# Table of minimum direct gap and electron affinity for films with (100) faces

The table below lists the minimum direct gap and electron affinity of 11 films with (100) faces. All values were calculated with HSE06@PBE in GPAW. All structures were first relaxed with PBE. Only then were the listed properties calculated, with a different method.

| crystal | crystal structure | film | minimum direct gap (eV) | electron affinity (eV) |
|---|---|---|---|---|
| Pb4TeS3(100) | C2/m | 21.3 Å | 1.30 | 4.274 |
| Al2InAs2P(100) | Imm2 | 6.1 Å | 1.35 | 4.633 |
| GeSnO4(100) | Pmn2_1 | 4.6 Å | 1.50 | 6.671 |
| Al3AsP2(100) | I-4m2 | 9.9 Å | 1.82 | 4.386 |
| Al4Ga2As3P3(100) | – | 8 Å, P at the surface | 2.26 | 3.904 |
| In2Se3(100) | Imm2 | 8.3 Å | 2.41 | 4.207 |
| SnO2(100) | rutile | 12.0 Å | 2.86 | 6.554 |
| Mg3ZnO4(100) | I4/mmm | 4.3 Å | 4.33 | 2.399 |
| ZrO2(100) | P4_2/nmc | 21.7 Å | 5.54 | 1.620 |
| SiO2(100) | rutile | 8.5 Å | 6.54 | 3.497 |
| MgF2(100) | rutile | 4.7 Å | 8.65 | 2.703 |

The largest minimum direct gap in the table belongs to MgF2(100) (8.65 eV). The smallest minimum direct gap belongs to Pb4TeS3(100) (1.30 eV). The electron affinity and the minimum direct gap tend to run in opposite directions here. Where the electron affinity is larger, the minimum direct gap is mostly smaller.

SnO2(100) and Pb4TeS3(100) show an exception. The electron affinity is larger for SnO2(100) (6.554 eV, against 4.274 eV for Pb4TeS3(100)), yet the minimum direct gap of SnO2(100) is larger: 2.86 eV against 1.30 eV. Of the crystals listed, 3 contain phosphorus. Their mean minimum direct gap is 1.81 eV, while that of the others is 4.14 eV.